### Mean nearest-neighbour distance and band gap, crystals of space group Pmn2_1

Listed below are 14 crystals of space group Pmn2_1. Their mean nearest-neighbour distance and band gap were calculated in VASP 6.6.1 with PBE+D3(BJ). The mean atomic mass is not a calculated result. It follows from the formula.

| crystal | mean atomic mass (u) | mean nearest-neighbour distance (Å) | band gap (eV) |
|---|---|---|---|
| Al2PCl | 30.1 | 2.25 | 0.7 |
| AgSbBr2F2 | 71.2 | 2.37 | 1.9 |
| GaInP2 | 61.6 | 2.40 | 1.0 |
| WS2 | 82.7 | 2.41 | 0.0 |
| V2TeSe3 | 77.7 | 2.51 | 0.0 |
| WMoSe4 | 99.3 | 2.54 | 0.0 |
| WSe2 | 113.9 | 2.55 | 0.0 |
| NbWSe4 | 98.8 | 2.56 | 0.0 |
| NbBiSe4 | 103.0 | 2.61 | 0.0 |
| WMoTe4 | 131.7 | 2.74 | 0.0 |
| WTe2 | 146.3 | 2.75 | 0.0 |
| VSbTe4 | 113.9 | 2.77 | 0.0 |
| ZrMoTe4 | 116.3 | 2.77 | 0.0 |
| TaBiTe4 | 150.1 | 2.83 | 0.0 |

Where mean atomic mass is higher, mean nearest-neighbour distance is mostly larger as well. WMoTe4 and VSbTe4 go against this. WMoTe4 has the higher mean atomic mass (131.7 u against 113.9 u) but a smaller mean nearest-neighbour distance (2.74 Å against 2.77 Å).